The table lists the densities of states near the Fermi level of 13 crystals of four elements, calculated with PBE in CP2K. All calculations use structures relaxed earlier with PBEsol. Unlike the other columns, the mean atomic mass comes from the formula alone.

```
crystal,structure,mean atomic mass (u),DOS within 0.2 eV of the Fermi level (states/eV per atom)
Sr2ZrTiS6,P4/mmm,51,0.15
SrAg4BiAs,R3m,115,0.18
HfRuPb2O6,Fm-3m,79,0.28
HfVWC2,R3m,87,0.32
HfTaPb2O6,P4/mmm,87,0.32
HfTiCrN3,Imm2,53,0.33
HfTiNbN3,Imm2,60,0.35
ScTaSbP,P-6m2,95,0.39
Au2PdSn2Sb,P-4m2,143,0.43
Y2CdPdSn4,P4/mmm,109,0.45
ZrHfWMo3,R3m,124,0.51
SrCaRu2O6,Amm2,43,0.63
TiVIn3Cu3,P4mm,79,0.72
```

In this table, the density of states near the Fermi level does not follow the mean atomic mass in any clear way. The density of states near the Fermi level is highest for TiVIn3Cu3 and lowest for Sr2ZrTiS6, at 0.72 states/eV per atom and 0.15 states/eV per atom.